**Calculated values of maximum atomic spin moment, work function and density of states near the Fermi level: films with (001) faces**

This entry collects maximum atomic spin moment, work function and density of states near the Fermi level for 11 films with (001) faces. The values come from r2SCAN calculations carried out in VASP. Before these calculations, the structures had been relaxed using PBEsol.

```
crystal,crystal structure,film,max. spin moment of an atom (μB),work function (eV),DOS within 0.2 eV of the Fermi level (states/eV per atom)
Ti2CrN3(001),Immm,17.5 Å,2.55,3.3,0.320
HfMnAu(001),–,"12 Å, Mn at the surface",4.35,3.6,0.502
FeNi(001),–,"9 Å, Fe at the surface",3.08,4.5,0.612
CoNi4(001),C2/m,5.2 Å,1.91,4.6,1.161
NiPd(001),C2/m,8.6 Å,0.98,4.7,0.853
MnAu2(001),I4/mmm,8.7 Å,4.22,4.7,0.375
Fe2CoNi(001),Cmcm,6.1 Å,3.12,4.8,0.540
Ni(001),fcc,12.1 Å,0.80,5.0,1.264
MnFe2(001),Fmmm,17.9 Å,2.62,5.0,0.879
Fe2Co(001),Fmmm,17.8 Å,2.85,5.0,0.508
CoPt(001),P2/m,19.4 Å,2.10,5.3,0.863
```

In terms of maximum atomic spin moment, HfMnAu(001) comes top with 4.35 μB and Ni(001) bottom with 0.80 μB. The density of states near the Fermi level and the maximum atomic spin moment tend to move in opposite directions across the table.

Fe2CoNi(001) does not follow this pattern: its maximum atomic spin moment is larger than that of Ti2CrN3(001) (3.12 μB against 2.55 μB), yet its density of states near the Fermi level is higher (0.540 states/eV per atom against 0.320 states/eV per atom). The same departure is seen for MnFe2(001) relative to NiPd(001), where MnFe2(001) has the larger maximum atomic spin moment (2.62 μB against 0.98 μB) and yet a density of states near the Fermi level that is higher (0.879 states/eV per atom versus 0.853 states/eV per atom). The 3 crystals that contain manganese have a mean maximum atomic spin moment of 3.73 μB. For the remainder the mean is 2.17 μB.